### Films that contain aluminium, calculated band gap, electron affinity and ionisation energy

The table below gives the band gap, electron affinity and ionisation energy of 11 films that contain aluminium, which I calculated with HSEsol in VASP. The geometries come from a prior relaxation with r2SCAN.

```
crystal          crystal structure    film  band gap (eV)  electron affinity (eV)  ionisation energy (eV)
AlBN2(11-20)                  P3m1  10.0 Å            3.8                   2.071                    5.91
AlAs(110)              zinc blende  10.0 Å            1.4                   4.404                    5.85
Y2ScAlO6(11-20)              P-6m2   7.1 Å            4.6                   1.541                    6.15
AlGa4P5(11-20)                 R3m   3.8 Å            2.7                   3.538                    6.19
Al4InSb4P(100)                 I-4  14.4 Å            0.9                   4.412                    5.30
AlGeP(11-20)                  P3m1   7.8 Å            1.0                   4.443                    5.46
Al3In2P5(11-20)                R3m   6.0 Å            1.2                   4.745                    5.99
AlGaSbAs(11-20)                R3m   8.3 Å            1.4                   3.903                    5.34
AlIn2As3(100)                I-4m2   4.2 Å            2.2                   3.436                    5.66
Al3As2P(11-20)                P3m1   6.0 Å            1.0                   4.916                    5.91
Al3AsPN(11-20)                P3m1   5.5 Å            1.4                   4.377                    5.75
```

On the whole, the band gap falls as the electron affinity rises, though not for every pair. The tendency does not hold for Al3In2P5(11-20) and Al4InSb4P(100). Although Al3In2P5(11-20) has the larger electron affinity, 4.745 eV compared with 4.412 eV, its band gap of 1.2 eV is larger than the 0.9 eV of Al4InSb4P(100). I find a mean band gap of 1.4 eV for the 6 crystals that contain phosphorus and of 2.7 eV for the remainder. The band gap ranges from 0.9 eV for Al4InSb4P(100) to 4.6 eV for Y2ScAlO6(11-20).